**The elastic constant C13 and elastic constant C11 of crystals that contain nitrogen**

For this report I calculated the elastic constant C13 and elastic constant C11 of 13 crystals that contain nitrogen, using optB88-vdW in SIESTA, and the results are gathered in the table below.

| crystal | structure | C13 (GPa) | C11 (GPa) |
|---|---|---|---|
| Li2PbAsN | P4/mmm | 25.0 | 106.80 |
| Sr2NF | R-3m | 35.5 | 134.50 |
| La2PN | P4/mmm | 37.9 | 154.99 |
| Y2PN | P4/mmm | 44.1 | 213.87 |
| Y2InN3 | P-3m1 | 79.7 | 303.79 |
| ScAlInN3 | P3m1 | 84.2 | 375.88 |
| ZnGeN2 | R-3m | 84.9 | 400.41 |
| YScAlN3 | P3m1 | 87.7 | 354.79 |
| GaBN2 | R3m | 100.0 | 352.18 |
| B2PN | P-4m2 | 103.2 | 493.00 |
| YAlN2 | P3m1 | 104.7 | 192.34 |
| ZrHfN2 | P4/mmm | 108.1 | 440.26 |
| ZrTiN2 | P4/mmm | 112.6 | 463.00 |

The elastic constant C13 is highest for ZrTiN2, at 112.6 GPa, and lowest for Li2PbAsN, at 25.0 GPa. Crystals whose elastic constant C13 is higher mostly turn out to have a higher elastic constant C11 as well. YAlN2 and ScAlInN3 are a case where the tendency fails, since YAlN2 has the higher elastic constant C13 (104.7 GPa compared with 84.2 GPa) but an elastic constant C11 that is lower (192.34 GPa compared with 375.88 GPa). With nearly equal elastic constant C13, 103.2 GPa for B2PN and 104.7 GPa for YAlN2, the two crystals still have a clearly different elastic constant C11, 493.00 GPa and 192.34 GPa.